# A comparison of lattice parameter b and lattice parameter c across crystals of space group P2_1/c that contain arsenic

The following table gives calculated values of lattice parameter b and lattice parameter c for 9 crystals of space group P2_1/c that contain arsenic. All values were obtained with SevenNet-l3i5 in SevenNet.

| crystal | b (Å) | c (Å) |
|---|---|---|
| Ba2As2O5 | 7.4160 | 6.4753 |
| IrAs2 | 6.1578 | 6.2356 |
| OsAsS | 5.9461 | 6.0293 |
| RuAsS | 5.9297 | 6.0269 |
| CoAgAs4 | 6.0276 | 6.0226 |
| CoAs2 | 5.8678 | 5.9905 |
| FeAsSe | 5.8723 | 5.9821 |
| NiPtAs4 | 5.9259 | 5.9318 |
| FeAsS | 5.6759 | 5.7538 |

At the extremes of the table are Ba2As2O5, whose lattice parameter c of 6.4753 Å is the largest lattice parameter c listed, and FeAsS, whose lattice parameter c of 5.7538 Å is the smallest lattice parameter c. As a rule, though with some exceptions, the crystals with a larger lattice parameter c are also those with a larger lattice parameter b. CoAs2 departs from this trend. Its lattice parameter c is larger than that of NiPtAs4 (5.9905 Å against 5.9318 Å), yet its lattice parameter b is smaller (5.8678 Å against 5.9259 Å).